## Computed formation energy and mean nearest-neighbour distance for crystals that contain thorium

Below are the calculated formation energy and mean nearest-neighbour distance of 9 crystals that contain thorium. All values come from PET-MAD-S 1.6 calculations in UPET 0.3.1.

```
crystal  structure  formation energy (eV/atom)  mean nearest-neighbour distance (Å)
ThNa2F6      P-62m                       −3.87                                2.261
ThY3N4       Pm-3m                       −1.94                                2.489
ThAlRh       P-62m                       −0.97                                2.793
ThSb2       P4/nmm                       −0.94                                3.180
ThGe2         Cmcm                       −0.66                                2.840
ThReB4        Cmmm                       −0.63                                2.015
Th2Si       I4/mcm                       −0.56                                3.052
ThPb      I4_1/amd                       −0.46                                3.299
ThPb     CsCl type                       −0.43                                3.393
```

The formation energy and the mean nearest-neighbour distance tend to rise together: a higher formation energy usually comes with a larger mean nearest-neighbour distance. The tendency fails for ThReB4 and ThAlRh. Although ThReB4 has the higher formation energy, −0.63 eV/atom against −0.97 eV/atom, its mean nearest-neighbour distance of 2.015 Å is smaller than the 2.793 Å of ThAlRh. The highest formation energy belongs to ThPb (CsCl type) (−0.43 eV/atom). The lowest belongs to ThNa2F6 (−3.87 eV/atom).